Computed values of band gap, effective electron mass and effective hole mass for crystals that contain copper

This entry records calculated band gap, effective electron mass and effective hole mass for 7 crystals that contain copper. All values were obtained with optB88-vdW as implemented in VASP. The structures used here are those obtained from a relaxation with r2SCAN.

| crystal | band gap (eV) | electron mass (mₑ) | hole mass (mₑ) |
|---|---|---|---|
| Al2CuAsSe2 (I-4m2) | 0.8 | 0.1 | 0.34 |
| Al4Cu2AsPSe4 (C222) | 0.9 | 0.2 | 0.40 |
| CuAg2PS4 (I-4) | 1.1 | 0.2 | 0.88 |
| Al2CuPSe2 (I-4m2) | 1.1 | 0.2 | 0.46 |
| Na2CuPS4 (I-4) | 2.1 | 0.3 | 1.76 |
| CuRhO2 (R-3m) | 0.8 | 0.5 | 2.09 |
| Li2CuPS4 (I-4) | 2.1 | 1.3 | 1.31 |

In most cases, a crystal with a larger effective electron mass also has a larger effective hole mass. Comparing Li2CuPS4 with Na2CuPS4 gives a counterexample. The effective electron mass is larger for Li2CuPS4 (1.3 mₑ against 0.3 mₑ), while the effective hole mass is smaller (1.31 mₑ against 1.76 mₑ). CuRhO2 shows the largest effective hole mass, 2.09 mₑ, whereas Al2CuAsSe2 shows the smallest, 0.34 mₑ.